Table of elastic constant C33 and Young's modulus for crystals that contain calcium

The table lists the elastic constant C33 and Young's modulus of 13 crystals that contain calcium. All values were calculated with MACE-MPA-0 in MACE.

\begin{tabular}{lrrr}
\hline
crystal & structure & C33 (GPa) & Young's modulus (GPa) \\
\hline
Ca2NbAlO6 & P4/mmm & 294.43 & 237.3 \\
Ba4CaSn5O15 & P4/mmm & 254.23 & 204.2 \\
CaTaB4C4 & P4/m & 214.00 & 194.0 \\
Ca2LaIrO6 & R-3 & 162.06 & 123.3 \\
CaSiGe & R3m & 146.37 & 101.2 \\
SrCaPt3O8 & R3m & 131.54 & 100.0 \\
Ba3CaN2O & P4/mmm & 101.46 & 58.0 \\
CaGe2 & R-3m & 93.37 & 81.7 \\
Ca3BiAs2P & P-6m2 & 91.63 & 29.7 \\
CaCdAsBr & P-6m2 & 86.92 & 22.4 \\
Ca2MgGe2Pb & P-4m2 & 74.87 & 19.3 \\
CaMg4Zr & P-6m2 & 56.44 & 48.8 \\
CaAlCuSb2 & P3m1 & 54.07 & 49.1 \\
\hline
\end{tabular}

The Young's modulus is highest for Ca2NbAlO6, with 237.3 GPa. It is lowest for Ca2MgGe2Pb, with 19.3 GPa. Most crystals with a higher Young's modulus also have a higher elastic constant C33. The rule is not strict. The tendency fails for CaAlCuSb2 and CaCdAsBr. Of the two, CaAlCuSb2 has the higher Young's modulus, with 49.1 GPa against 22.4 GPa. But the elastic constant C33 of CaAlCuSb2 is lower: 54.07 GPa against 86.92 GPa. The mean Young's modulus is 144.6 GPa for the 5 crystals that contain oxygen. It is 68.3 GPa for the remaining crystals.